This table holds outward shift of the neighbours and defect formation energy of 15 arsenic vacancies. None of it is measured. I calculated everything with MACE-MPA-0 in MACE 0.3.16.

| crystal | crystal structure | defect | mean outward shift of neighbours (Å) | defect formation energy (eV) |
|---|---|---|---|---|
| GaInAsP | R3m | As vacancy, +1.5% biaxial strain in the (0001) plane, cell of 27 atoms | -0.4 | 1.0 |
| Al5Ga3As8 | Cm | As vacancy (site 6 of 6), cell of 31 atoms | -0.4 | 3.2 |
| Ga6AsP5 | P3m1 | As vacancy, cell of 47 atoms | -0.4 | 2.4 |
| AlIn5As6 | P3m1 | As vacancy (site 3 of 6), cell of 35 atoms | -0.3 | 2.8 |
| Al3SbAsP | P3m1 | As vacancy, cell of 23 atoms | -0.4 | 3.3 |
| AlGa7As8 | Cm | As vacancy (site 2 of 6), cell of 31 atoms | -0.4 | 2.7 |
| GaInAsN | P3m1 | As vacancy, cell of 35 atoms | -0.2 | 1.9 |
| In6Sb2As3P | P3m1 | As vacancy (site 1 of 3), cell of 35 atoms | 0.2 | 0.5 |
| Al2In3As5 | Cm | As vacancy (site 1 of 5), cell of 29 atoms | -0.5 | 2.1 |
| Ga2In3As4P | R3m | As vacancy (site 2 of 4), cell of 29 atoms | -0.2 | 2.6 |
| AlGa5As3P3 | Pm | As vacancy (site 2 of 3), cell of 23 atoms | -0.4 | 2.8 |
| B2AsP | P-4m2 | As vacancy, cell of 31 atoms | 0.3 | 3.2 |
| In3AsP2 | P3m1 | As vacancy, cell of 23 atoms | -0.4 | 1.9 |
| GaInAs2 | P3m1 | As vacancy (site 3 of 6), cell of 47 atoms | -0.4 | 2.4 |
| Ga4Sb2AsP | Cm | As vacancy, cell of 31 atoms | -0.6 | 1.8 |

The defect formation energy and the outward shift of the neighbours show no clear connection here. The defect formation energy ranges from 0.5 eV for the As vacancy in In6Sb2As3P to 3.3 eV for the As vacancy in Al3SbAsP. Mean defect formation energy: 1.9 eV for the 8 crystals that contain indium, 2.8 eV for the rest. I treat the defects as neutral and take the pure elements as the source and sink of atoms.